Calculated net spin moments per atom of crystals of space group Cmcm that contain oxygen

For 6 crystals of space group Cmcm that contain oxygen, the net spin moments per atom were calculated with PBEsol using CP2K 2026.2. The results are tabulated below. All structures were taken from prior relaxations with r2SCAN. Unlike the other columns, the mean atomic mass came from the formula rather than from the calculations.

```
crystal  net moment per atom (μB)  mean atomic mass (u)
MnHO2                       1.000                 21.99
SrNiO2                      0.474                 44.58
SrCuO2                      0.242                 45.79
VHO2                        0.500                 20.99
CrPO4                       0.500                 24.49
CaRhO3                      0.000                 38.20
```

The largest net spin moment per atom in the table belonged to MnHO2 (1.000 μB), the smallest to CaRhO3 (0.000 μB). Where the mean atomic mass was higher, the net spin moment per atom was usually smaller. MnHO2 and VHO2 went against this tendency. MnHO2 had the higher mean atomic mass (21.99 u against 20.99 u), yet its net spin moment per atom (1.000 μB) was larger than that of VHO2 (0.500 μB).